This table covers 10 crystals of three elements. For each it gives density of states near the Fermi level and volume per atom, as calculated with r2SCAN+rVV10 using the unnamed code.

| crystal | structure | DOS within 0.2 eV of the Fermi level (states/eV per atom) | volume per atom (Å³) |
|---|---|---|---|
| Ta2CN | Cmc2_1 | 0.50 | 11.03 |
| TaNi2Si2 | I4/mmm | 0.46 | 12.57 |
| NbNi2Si2 | I4/mmm | 0.54 | 12.68 |
| HfNi2Si2 | I4/mmm | 0.50 | 13.25 |
| AlCuPd2 | I4/mmm | 0.23 | 13.43 |
| ZrNi2Si2 | I4/mmm | 0.55 | 13.47 |
| AlCuPt2 | I4/mmm | 0.23 | 13.63 |
| CdSn3O4 | Amm2 | 0.03 | 16.75 |
| CuSn3O4 | Amm2 | 0.22 | 16.95 |
| SiGe2Pb3 | P3m1 | 0.11 | 30.78 |

Crystals with a larger volume per atom mostly have a lower density of states near the Fermi level. Compare ZrNi2Si2 and TaNi2Si2. The volume per atom is larger for ZrNi2Si2 (13.47 Å³) than for TaNi2Si2 (12.57 Å³). The density of states near the Fermi level is higher for ZrNi2Si2 (0.55 states/eV per atom) than for TaNi2Si2 (0.46 states/eV per atom). Crystals that contain nickel, 4 of them, have a mean density of states near the Fermi level of 0.51 states/eV per atom. The remaining ones have a mean of 0.22 states/eV per atom.